The data set covers 6 crystals of space group P3m1. For each of them the table gives the elastic constant C13 and electronic permittivity, calculated with PBEsol in the unnamed code.

```
crystal     C13 (GPa)  electronic relative permittivity
Mg3TeSeS         31.6                               5.0
MgZn5Se2S4       42.0                               6.1
Zn5CdSe2S4       43.6                               6.6
GeC              53.7                               8.1
AlAgS2           58.5                               8.1
ZrZnN2           99.0                               8.9
```

Most crystals with a higher elastic constant C13 also come out with a higher electronic permittivity. Of the crystals in the table, 3 contain selenium. Their mean elastic constant C13 is 39.1 GPa, while the others average 70.4 GPa. Of all the crystals here, ZrZnN2 has the highest elastic constant C13 (99.0 GPa) and Mg3TeSeS the lowest elastic constant C13 (31.6 GPa).